This table holds calculated formation energy and band gap for 6 crystals that contain sulfur. The method is PBEsol, and the program is VASP. The mean atomic mass is not a calculated result. It follows from the formula.

<table>
<tr><th>crystal</th><th>structure</th><th>formation energy (eV/atom)</th><th>mean atomic mass (u)</th><th>band gap (eV)</th></tr>
<tr><td>Cs2Y2Hg2Se5S</td><td>Amm2</td><td>-1.274</td><td>105.98</td><td>1.427</td></tr>
<tr><td>LiNiSO</td><td>P3m1</td><td>-0.934</td><td>28.42</td><td>0.000</td></tr>
<tr><td>EuHfSO2</td><td>P4/mmm</td><td>-2.793</td><td>78.90</td><td>0.000</td></tr>
<tr><td>Ge5Se3S2</td><td>C2/m</td><td>-0.245</td><td>66.42</td><td>0.000</td></tr>
<tr><td>Hf2SeS3</td><td>Imm2</td><td>-1.529</td><td>88.69</td><td>0.164</td></tr>
<tr><td>Pb5Te2Se2S</td><td>Imm2</td><td>-0.446</td><td>148.12</td><td>0.186</td></tr>
</table>

The mean atomic mass is mostly higher where the band gap is larger. Cs2Y2Hg2Se5S and Pb5Te2Se2S break the pattern. The band gap of Cs2Y2Hg2Se5S is larger (1.427 eV against 0.186 eV), but its mean atomic mass is lower (105.98 u against 148.12 u).